# Minimum direct gaps computed for a set of crystals that contain fluorine

We calculated the minimum direct gaps of 19 crystals that contain fluorine with PBE. The runs were done in FLEUR MaX-R8.1. The table below collects the results. The geometries come from an earlier relaxation with r2SCAN. Unlike the other columns, the mean atomic mass comes from the formula.

| crystal | mean atomic mass (u) | minimum direct gap (eV) |
|---|---|---|
| SnPbBr2F2 (P4mm) | 87 | 2.3 |
| LiF (rock salt) | 13 | 9.4 |
| ScZn2Se3F (P-6m2) | 62 | 1.3 |
| BaSrCl2F2 (Imma) | 56 | 5.7 |
| CaF2 (fluorite) | 26 | 7.6 |
| Cs2InAgF6 (Fm-3m) | 60 | 2.1 |
| NaBiF4 (R-3m) | 51 | 4.5 |
| SrClF (P4/nmm) | 47 | 5.9 |
| NaSbF4 (R-3m) | 37 | 3.7 |
| CsCdF3 (cubic perovskite) | 60 | 4.5 |
| CaClF (P4/nmm) | 32 | 5.7 |
| K2SiF6 (Fm-3m) | 24 | 7.7 |
| ScF3 (ReO3 type) | 25 | 6.7 |
| SnPbI2F2 (P4mm) | 103 | 1.8 |
| KF (rock salt) | 29 | 6.3 |
| SnPbCl2F2 (P4mm) | 72 | 3.1 |
| BeF2 (fluorite) | 16 | 7.6 |
| CsTlF3 (Fm-3m) | 79 | 2.7 |
| BeF2 (P3_121) | 16 | 8.8 |

A higher mean atomic mass usually goes with a smaller minimum direct gap in this set. SnPbBr2F2 and ScZn2Se3F run against this trend. SnPbBr2F2 has the higher mean atomic mass (87 u against 62 u). Yet its minimum direct gap is larger (2.3 eV against 1.3 eV). Among these crystals, the minimum direct gap is largest for LiF (9.4 eV). It is smallest for ScZn2Se3F (1.3 eV).